Calculated net spin moment per atom and mean nearest-neighbour distance of crystals of space group I4/mmm

The table lists the net spin moment per atom and mean nearest-neighbour distance of 13 crystals of space group I4/mmm, calculated with PBEsol in the unnamed code. Of the listed quantities, the mean atomic mass is the one that does not depend on the calculations, since the formula determines it.

```
crystal	mean atomic mass (u)	net moment per atom (μB)	mean nearest-neighbour distance (Å)
DyCo2Si2	67.31	0.986	2.392
Fe	55.84	0.000	2.393
DyNi2Si2	67.21	0.977	2.427
CoNi8	58.72	0.748	2.435
CoCu2	62.01	0.526	2.452
CeRu2Si2	79.69	0.057	2.530
CePd2Si2	81.83	0.058	2.547
CoPd8	101.14	0.541	2.679
K2Na4MnCl8	33.91	0.333	2.733
BaMn2Sn2	96.93	0.000	2.862
BaMn2Pb2	132.32	0.000	2.920
Eu2HgTe2Se	139.78	2.230	3.010
TmZrSb	127.30	0.422	3.051
```

The mean nearest-neighbour distance ranges from 2.392 Å for DyCo2Si2 to 3.051 Å for TmZrSb. The mean atomic mass mostly follows the mean nearest-neighbour distance: crystals with a larger mean nearest-neighbour distance generally show a higher mean atomic mass. An exception can be seen in K2Na4MnCl8 and DyCo2Si2. With a mean nearest-neighbour distance of 2.733 Å against 2.392 Å, K2Na4MnCl8 has the larger mean nearest-neighbour distance, and still its mean atomic mass is lower: 33.91 u against 67.31 u for DyCo2Si2.